We calculate the formation energy and density of states near the Fermi level of 14 crystals of three elements. We use LDA and run the calculations in CP2K. The table below shows the results.

| crystal | structure | formation energy (eV/atom) | DOS within 0.2 eV of the Fermi level (states/eV per atom) |
|---|---|---|---|
| Sn2Sb2O5 | P-3m1 | -0.92 | 0.144 |
| ScB2C2 | P4/mbm | -0.45 | 0.165 |
| Mn2TeSe | P4mm | -0.11 | 0.712 |
| CuAg5Sn2 | Pm | 0.03 | 0.260 |
| YCI | C2/m | -1.11 | 0.260 |
| MoSO | P4/nmm | -1.12 | 0.519 |
| MgPbBi2 | P4/mmm | -0.04 | 0.485 |
| NaAlSi | P4/nmm | -0.09 | 0.142 |
| NiAg2Sn | Pm | 0.07 | 0.431 |
| Co2PF | R-3m | -0.65 | 0.686 |
| Ca2SnSb | Amm2 | -0.79 | 0.551 |
| TiMoSi4 | F222 | -0.56 | 0.339 |
| Ti2P4Se | P-6m2 | -0.09 | 0.592 |
| In5Sb4As | R3m | -0.12 | 0.045 |

The formation energy neither rises nor falls in any clear way with the density of states near the Fermi level here. The density of states near the Fermi level of Sn2Sb2O5 is 0.144 states/eV per atom. The density of states near the Fermi level of NaAlSi is 0.142 states/eV per atom, nearly the same. Yet the formation energy is -0.92 eV/atom for Sn2Sb2O5 and -0.09 eV/atom for NaAlSi.